Crystals with the rock-salt structure: elastic constant C44 and effective electron mass from calculation

Using r2SCAN as implemented in VASP, we computed the elastic constant C44 and effective electron mass of 13 crystals with the rock-salt structure, and the table shows them side by side.

| crystal | C44 (GPa) | electron mass (mₑ) |
|---|---|---|
| AlN | 339 | 0.398 |
| MgS | 61 | 0.352 |
| LiCl | 26 | 0.482 |
| BaS | 19 | 0.444 |
| LiI | 16 | 0.563 |
| KF | 12 | 0.545 |
| AgBr | 7 | 0.219 |
| CsF | 7 | 0.416 |
| KCl | 6 | 0.450 |
| CsH | 5 | 0.466 |
| KI | 4 | 0.341 |
| CsCl | 3 | 0.420 |
| TlCl | 3 | 0.355 |

In this table, effective electron mass and elastic constant C44 show no clear relation.